### Films that contain nickel: calculated density of states near the Fermi level and mean nearest-neighbour distance

Here we give the density of states near the Fermi level and mean nearest-neighbour distance for 15 films that contain nickel. These are calculated values, obtained with PBE in VASP 6.6.1.

```
crystal          crystal structure                     film  DOS within 0.2 eV of the Fermi level (states/eV per atom)  mean nearest-neighbour distance (Å)
GaNi3(111)              Cu3Au type                    4.1 Å                                                      1.280                                 2.46
Ni3Au3Pd2(111)                   –   8 Å, Au at the surface                                                      1.210                                 2.52
Fe2CoNi3(100)                   C2                    6.1 Å                                                      1.161                                 2.45
Fe2Ni3(110)                 I4/mmm                    3.5 Å                                                      1.129                                 2.42
Ti2Ni2SiGe(100)             Pmn2_1                    7.4 Å                                                      1.068                                 2.39
ScTi2Ni3(100)                    –   8 Å, Sc at the surface                                                      0.969                                 2.51
FeCoNi(11-20)                 P3m1                    8.0 Å                                                      0.939                                 2.39
Ta5Fe4Ni6(110)                   –  11 Å, Fe at the surface                                                      0.904                                 2.56
MnFeNi4Si2(110)                  –   8 Å, Fe at the surface                                                      0.853                                 2.42
Ni2Ge(10-10)              P6_3/mmc                   14.0 Å                                                      0.716                                 2.38
Ni2Si(100)                    Pnma                    7.5 Å                                                      0.646                                 2.31
TiNiSi(100)                   Pnma                   12.3 Å                                                      0.611                                 2.39
NiPdSiGe(010)               Pmn2_1                   11.4 Å                                                      0.540                                 2.38
NiSi(001)                    P2_13                   11.3 Å                                                      0.366                                 2.33
NiRuSi4(100)                  C2/m                   18.8 Å                                                      0.344                                 2.34
```

There is a general trend for the density of states near the Fermi level and the mean nearest-neighbour distance to rise together, although it does not hold for every crystal. The trend has exceptions. Fe2CoNi3(100) has a higher density of states near the Fermi level than Ta5Fe4Ni6(110) (1.161 states/eV per atom against 0.904 states/eV per atom), yet its mean nearest-neighbour distance, 2.45 Å, is smaller than that of Ta5Fe4Ni6(110), 2.56 Å. If we split the table into crystals that contain silicon and those that do not, the 7 in the first group have a mean density of states near the Fermi level of 0.633 states/eV per atom and the rest a mean of 1.038 states/eV per atom.